Below are 10 sheets that contain chlorine with their band gap and electron affinity. All values were calculated with PBE+D3(BJ) using CP2K 2026.2.

```json
[
  {"crystal": "Ga2Te2ICl", "form": "4 layers", "band gap (eV)": 1.5, "electron affinity (eV)": 4.1},
  {"crystal": "CdGeCl6", "form": "single layer", "band gap (eV)": 2.4, "electron affinity (eV)": 5.3},
  {"crystal": "CaHgCl4", "form": "single layer", "band gap (eV)": 2.6, "electron affinity (eV)": 5.3},
  {"crystal": "LiGaCl4", "form": "single layer", "band gap (eV)": 3.3, "electron affinity (eV)": 4.6},
  {"crystal": "LiInCl4", "form": "single layer", "band gap (eV)": 3.4, "electron affinity (eV)": 4.7},
  {"crystal": "CdCl2", "form": "4 layers", "band gap (eV)": 3.5, "electron affinity (eV)": 4.5},
  {"crystal": "CaCdCl4", "form": "single layer", "band gap (eV)": 4.1, "electron affinity (eV)": 4.1},
  {"crystal": "MgCdCl4", "form": "single layer", "band gap (eV)": 4.2, "electron affinity (eV)": 4.0},
  {"crystal": "CaZnCl4", "form": "single layer", "band gap (eV)": 4.2, "electron affinity (eV)": 3.9},
  {"crystal": "CaMgCl4", "form": "single layer", "band gap (eV)": 5.4, "electron affinity (eV)": 3.0}
]
```

Where the electron affinity is larger, the band gap is mostly smaller. For LiInCl4 and Ga2Te2ICl the order is different: LiInCl4 has the larger electron affinity (4.7 eV versus 4.1 eV), while its band gap (3.4 eV) is larger than that of Ga2Te2ICl (1.5 eV).